I ran PBEsol calculations in GPAW for 16 films with (11-20) faces that contain antimony. The table gives their minimum direct gap, surface energy and ionisation energy.

```
crystal	crystal structure	film	minimum direct gap (eV)	surface energy (J/m²)	ionisation energy (eV)
GaInSbP(11-20)	R3m	4.2 Å	1.676	0.4	5.13
Ca2SbCl(11-20)	P3m1	6.9 Å	1.053	0.5	3.89
In2SbP(11-20)	R3m	8.7 Å	0.919	0.5	4.87
CaSb2O6(11-20)	P-31m	7.9 Å	1.718	1.4	7.17
Y2Ni2BiSb(11-20)	R3m	4.5 Å	0.328	1.3	3.52
NaSbTeSe(11-20)	R3m	6.3 Å	0.636	0.5	4.63
GaAlSb2(11-20)	P3m1	8.7 Å	1.241	0.5	4.95
AlGaInSb3(11-20)	P3m1	4.4 Å	1.285	0.4	4.97
In3SbAs2(11-20)	P3m1	4.4 Å	1.558	0.4	5.01
Al3BiSbAs(11-20)	P3m1	8.6 Å	0.956	0.5	4.79
CdSnSb2(11-20)	P3m1	9.2 Å	0.401	0.4	4.63
AlInSbAs(11-20)	P3m1	8.6 Å	1.170	0.5	5.09
AlInSbP(11-20)	P3m1	6.4 Å	1.048	0.6	5.17
Ga3Sb2P(11-20)	P3m1	8.3 Å	1.125	0.6	4.67
CaAlCuSb2(11-20)	P3m1	4.4 Å	1.435	0.5	4.58
NaSbTe2(11-20)	R-3m	10.9 Å	0.535	0.4	4.56
```

CaSb2O6(11-20) comes out with the largest minimum direct gap, 1.718 eV. At the other end is Y2Ni2BiSb(11-20), with 0.328 eV. Crystals with a larger minimum direct gap mostly have a higher ionisation energy as well. It is a tendency, not a strict rule. Compare CaAlCuSb2(11-20) with AlInSbP(11-20). CaAlCuSb2(11-20) has the larger minimum direct gap of the two, 1.435 eV against 1.048 eV. Its ionisation energy is still lower, 4.58 eV against 5.17 eV. Likewise, Ca2SbCl(11-20) and NaSbTeSe(11-20) do not follow it. For minimum direct gap, Ca2SbCl(11-20) comes out at 1.053 eV and NaSbTeSe(11-20) at 0.636 eV, so Ca2SbCl(11-20) has the larger minimum direct gap. For ionisation energy, Ca2SbCl(11-20) gives 3.89 eV and NaSbTeSe(11-20) gives 4.63 eV, so the ionisation energy of Ca2SbCl(11-20) is lower.